## Exciton binding energy, energy of the first bright exciton and reflectance at 589 nm across crystals that contain oxygen

This table gives calculated exciton binding energy, energy of the first bright exciton and reflectance at 589 nm for 6 crystals that contain oxygen. The calculations used HSE06+BSE and were run in VASP 6.6.1. Relaxation of the structures was done separately, with r2SCAN.

| crystal | binding energy of the lowest direct exciton (eV) | first bright exciton (eV) | reflectance at 589 nm (%) |
|---|---|---|---|
| TaNbIn2O8 (P2) | 0.6 | 4.57 | 15.4 |
| Sc2TaNbO8 (P2) | 0.7 | 4.78 | 15.8 |
| TaNbAl2O8 (P2) | 0.9 | 4.50 | 14.7 |
| Y2TaNbO8 (P2) | 1.1 | 4.87 | 14.2 |
| BaHfP2O8 (P-3m1) | 1.2 | 5.47 | 7.4 |
| BaHfSb2O8 (P-3m1) | 1.3 | 3.01 | 10.3 |

- The reflectance at 589 nm is highest for Sc2TaNbO8 (15.8 %) and lowest for BaHfP2O8 (7.4 %).
- As a rule, a higher reflectance at 589 nm comes with a smaller exciton binding energy here, with some exceptions.
- Sc2TaNbO8 and TaNbIn2O8 go against this. Sc2TaNbO8 has the higher reflectance at 589 nm (15.8 % against 15.4 %), yet its exciton binding energy is larger (0.7 eV against 0.6 eV).